Table of band gaps: crystals that contain bismuth

Calculated with PW91 in ABINIT: band gaps of 8 crystals that contain bismuth. The crystal structures were relaxed beforehand with PBE. The formula alone gives the mean atomic mass. It is not an output of the calculations.

| crystal | mean atomic mass (u) | band gap (eV) |
|---|---|---|
| YPtBi (half-Heusler) | 164.32 | 0.00 |
| SnPbBi2 (P3m1) | 185.97 | 0.00 |
| SrAgBi (P6_3/mmc) | 134.82 | 0.00 |
| LuPtBi (half-Heusler) | 193.01 | 0.00 |
| SrSnBi2O6 (R32) | 72.03 | 0.67 |
| NaBiTe2 (P3m1) | 121.79 | 1.04 |
| AlBiO3 (R3m) | 56.79 | 2.54 |
| YGa2BiO6 (R3) | 53.33 | 2.80 |

Crystals with a larger band gap mostly have a lower mean atomic mass. Against the trend, NaBiTe2 has a larger band gap than SrSnBi2O6, 1.04 eV against 0.67 eV, and a mean atomic mass that is higher, 121.79 u against 72.03 u. Mean band gap: 2.00 eV for the 3 crystals that contain oxygen, 0.21 eV for the others.